## Crystals that contain cadmium and their Debye temperature and effective hole mass

This table covers 19 crystals that contain cadmium. Their Debye temperature and effective hole mass were calculated with PBEsol using VASP.

```
crystal      structure  elastic Debye temperature (K)  hole mass (mₑ)
ZnCd2HgS4        P-4m2                          222.7            0.22
MgZn2CdO4        I-42m                          358.2            0.51
CdZnS2             R3m                          272.3            0.33
Mg3Zn2CdSe6       P31m                          229.8            0.33
Mg3Zn2CdS6        P3m1                          305.0            0.60
MgZnCd2Te4       P-4m2                          177.8            0.21
In2CdS4         spinel                          256.1            0.92
Mg3CdTe4         P-43m                          173.8            0.34
Mg4CdS5          I-4m2                          305.5            0.73
Cd2Si2SbAs3         C2                          270.6            0.07
BeCd2Se3            Cc                          238.1            0.33
Ca2CdC3N6         C2/m                          356.6            1.08
Zn3CdSeS3           Pm                          287.4            0.35
MgZnCd2O4        P-4m2                          306.5            0.29
Cd6Te5Se            Cm                          163.1            0.15
Be4CdSe3S2       I-4m2                          398.1            0.71
Mg3CdO4             Pm                          436.0            1.19
CdPb3S4           R-3m                          219.1            0.29
Al2CdSe4           I-4                          238.0            0.39
```

In most cases, a crystal whose effective hole mass is larger also has a higher Debye temperature. Compared with Cd2Si2SbAs3, Mg3CdTe4 has a larger effective hole mass, 0.34 mₑ against 0.07 mₑ. Even so, its Debye temperature of 173.8 K is lower than that of Cd2Si2SbAs3, 270.6 K. Likewise, Al2CdSe4 has a larger effective hole mass than MgZnCd2O4 (0.39 mₑ compared with 0.29 mₑ), while its Debye temperature is lower, at 238.0 K against 306.5 K. A mean effective hole mass of 0.23 mₑ holds for the 3 crystals that contain tellurium. For the remaining crystals it is 0.52 mₑ. Between Cd2Si2SbAs3, at 0.07 mₑ, and Mg3CdO4, at 1.19 mₑ, lie all other effective hole masses of the table.

Not all of these crystals need exist outside of calculations, since calculations of this kind do not show whether they can be made.